Values: band gaps of 6 crystals of four elements, obtained from LC-ωPBE calculations run in VASP 6.6.1. The geometries come from an earlier relaxation with PBEsol. The column of mean atomic mass is taken from the formula alone.

\begin{tabular}{lrr}
\hline
crystal & mean atomic mass (u) & band gap (eV) \\
\hline
CdAu2SiS4 (I-42m) & 82.83 & 5.97 \\
CdAg2SiS4 (I-42m) & 60.56 & 7.18 \\
K2CdSiS4 (I-42m) & 43.37 & 7.76 \\
Na2CdSiS4 (I-42m) & 39.34 & 8.17 \\
Li2CdSiS4 (I-42m) & 35.33 & 9.04 \\
La2TaNbO8 (C2) & 56.64 & 10.86 \\
\hline
\end{tabular}

Broadly, mean atomic mass and band gap run opposite, so a higher mean atomic mass usually means a smaller band gap. La2TaNbO8 goes against this: its mean atomic mass is higher than that of Na2CdSiS4 (56.64 u against 39.34 u), yet its band gap is larger (10.86 eV against 8.17 eV). Down one group (Li2CdSiS4 9.04 eV, Na2CdSiS4 8.17 eV, K2CdSiS4 7.76 eV), the band gap decreases at every step.